We calculate the band gaps of 9 crystals of space group Imm2 that contain phosphorus with PBE in Quantum ESPRESSO 7.5 and collect the values in the table below. The structures come from a prior relaxation with PBEsol. The mean atomic mass is not a result of the calculations but follows from the formula.

| crystal | mean atomic mass (u) | band gap (eV) |
|---|---|---|
| Al5B2P7 | 27 | 0.87 |
| CsInP2S6 | 50 | 1.34 |
| Ga2InP3 | 58 | 1.29 |
| CsTlP2S6 | 59 | 1.68 |
| Nb2AsP | 73 | 0.00 |
| AlIn2SbP2 | 73 | 0.34 |
| TaNb5As2P4 | 77 | 0.00 |
| Ga2In3As3P2 | 77 | 0.16 |
| TaNbAsP | 95 | 0.00 |

We split the table: the 4 crystals that contain arsenic average 0.04 eV in band gap, the others 1.10 eV. The band gap and the mean atomic mass largely move in opposite directions. CsTlP2S6 breaks the pattern relative to Al5B2P7. Its band gap is larger (1.68 eV against 0.87 eV), and still its mean atomic mass is higher (59 u against 27 u).